**Crystals that contain sulfur: Fermi velocities**

The table lists 7 crystals that contain sulfur with their Fermi velocities, calculated with revPBE in FLEUR. The calculations used structures previously relaxed with PBE. The column of mean atomic mass was obtained from the formula alone.

```
crystal  structure  mean atomic mass (u)  mean Fermi velocity (×10⁵ m/s)
ScS      rock salt                    39                             7.1
CaCuS2      P4/mmm                    42                             6.8
CdCuS2         R3m                    60                             3.6
YS       rock salt                    60                             8.6
CeS      rock salt                    86                             1.2
EuTlSeS        R3m                   117                             1.7
YbTlSeS        R3m                   122                             1.1
```

The highest Fermi velocity in the table is found for YS (8.6 ×10⁵ m/s), the lowest for YbTlSeS (1.1 ×10⁵ m/s). As a rule, the Fermi velocity falls as the mean atomic mass rises in this table. Against the tendency, the Fermi velocity of YS is higher than that of CaCuS2 (8.6 ×10⁵ m/s against 6.8 ×10⁵ m/s), although YS has the higher mean atomic mass (60 u against 42 u).